# Single layers that contain sulfur: ionisation energy, electron affinity and band gap

For 10 single layers that contain sulfur, the ionisation energy, electron affinity and band gap were calculated with HSE06, using Quantum ESPRESSO 7.5. The values are given in the table below. Relaxation of the crystal structures had been carried out with PBEsol in advance.

```
crystal     ionisation energy (eV)  electron affinity (eV)  band gap (eV)
BePS3                         6.66                    3.56           3.10
WMoS2O2                       6.12                    4.24           1.89
MoS3                          6.60                    5.56           1.05
Cs2S                          2.69                    0.77           1.92
Hf2TiS6                       6.63                    5.36           1.27
CrCoS2Br2                     6.64                    5.24           1.40
NbRhS4                        6.36                    5.46           0.90
ZrHf2S6                       6.90                    5.14           1.76
TaRhS4                        6.34                    5.45           0.89
ZrHf4TiS12                    6.77                    5.30           1.47
```

In this set, the electron affinity is largest for MoS3 and smallest for Cs2S, with values of 5.56 eV and 0.77 eV. Crystals with a larger electron affinity mostly have a smaller band gap. An exception is found in MoS3 and TaRhS4: MoS3 has the larger electron affinity of the two (5.56 eV against 5.45 eV), yet its band gap is larger than that of TaRhS4 (1.05 eV against 0.89 eV).